# Table of mean nearest-neighbour distance and density for crystals of space group I4/mmm

The values in the following table are the mean nearest-neighbour distance and density of 12 crystals of space group I4/mmm. I obtained them from PBEsol calculations carried out in Quantum ESPRESSO 7.5. Of the quantities listed, only the mean atomic mass is not a calculated value, because it is given by the formula.

| crystal | mean atomic mass (u) | mean nearest-neighbour distance (Å) | density (g/cm³) |
|---|---|---|---|
| W | 183.8 | 2.6649 | 19.016 |
| TlPd3 | 130.9 | 2.7958 | 13.506 |
| Cd4AgRh | 110.1 | 2.7554 | 8.599 |
| Pb4SeS3 | 125.5 | 2.9563 | 7.913 |
| LaFe2Ge2 | 79.2 | 2.4956 | 7.904 |
| La2ZnO4 | 58.2 | 2.1371 | 7.112 |
| SrIn4 | 109.4 | 3.0120 | 6.401 |
| Ba2SrCaNb4O12 | 48.3 | 2.1751 | 6.084 |
| Ba8Sb4H2O | 106.9 | 2.9046 | 5.372 |
| LaSi2 | 65.0 | 2.4714 | 4.405 |
| K2MgI4 | 87.2 | 3.0266 | 3.562 |
| Mg3Br4F2 | 47.8 | 2.2585 | 3.168 |

No crystal here exceeds the density of W, which is 19.016 g/cm³, and none falls below that of Mg3Br4F2, which is 3.168 g/cm³. On the whole, the mean atomic mass is higher where the density is higher. The tendency does not hold for La2ZnO4 and Ba8Sb4H2O: with 7.112 g/cm³ the density of La2ZnO4 is higher than the 5.372 g/cm³ of Ba8Sb4H2O, while the mean atomic mass of La2ZnO4, 58.2 u, is lower than that of Ba8Sb4H2O, 106.9 u. Although the atoms of Ba8Sb4H2O are heavier than those of La2ZnO4, each occupies 33.1 Å³ against 13.6 Å³. That is why Ba8Sb4H2O is the less dense crystal.